Given: the band gaps of 8 crystals of space group P3m1 that contain sulfur, as calculated with PBE in CP2K 2026.2. All crystal structures had first been relaxed with r2SCAN+D3(BJ). The formula alone fixes the mean atomic mass, so it is not a result of the calculations.

```
crystal    band gap (eV)  mean atomic mass (u)
SiSnS4              0.90                 45.84
GeSnS4              0.62                 53.26
SnPbS4              0.59                 75.69
WSeS                0.54                 98.29
TaMoSe2S2           0.00                 83.16
Hf2TeSe2S           0.00                112.43
TaWSe2S2            0.00                 97.81
NbSn2SeS5           0.00                 63.29
```

Averaged over the 5 crystals that contain selenium, the band gap is 0.11 eV, against 0.70 eV for the others. Crystals with a larger band gap mostly have a lower mean atomic mass. An exception: WSeS has a larger band gap than NbSn2SeS5 (0.54 eV against 0.00 eV), and still its mean atomic mass of 98.29 u is higher than that of NbSn2SeS5, 63.29 u.

Calculated with PBE, a band gap is usually smaller than the measured one.